## Crystals of three elements: densities of states near the Fermi level

For 8 crystals of three elements, the densities of states near the Fermi level were calculated with PBEsol+U using VASP, and the results are collected in the following table. The crystal structures were relaxed beforehand with a different method, r2SCAN. The column for mean atomic mass comes from the chemical formula alone and not from the calculations.

| crystal | structure | mean atomic mass (u) | DOS within 0.2 eV of the Fermi level (states/eV per atom) |
|---|---|---|---|
| Ca2CuO3 | Immm | 31.9 | 0.117 |
| Ti6NO2 | P-31m | 37.0 | 0.640 |
| LaVO3 | R-3c | 47.6 | 0.586 |
| Sr2CuO3 | Immm | 47.8 | 0.120 |
| LaNiO3 | R-3c | 49.1 | 0.281 |
| CrAg2O2 | P-3m1 | 59.9 | 0.273 |
| TiBiO3 | R-3c | 61.0 | 0.315 |
| La2BiO2 | I4/mmm | 103.8 | 0.161 |

The values of density of states near the Fermi level span the interval between Ca2CuO3, at 0.117 states/eV per atom, and Ti6NO2, at 0.640 states/eV per atom. In this table, the mean atomic mass and the density of states near the Fermi level show no clear relation to each other. Little separates LaVO3 and Sr2CuO3 in mean atomic mass (47.6 u and 47.8 u), but their density of states near the Fermi level clearly differs, at 0.586 states/eV per atom and 0.120 states/eV per atom respectively.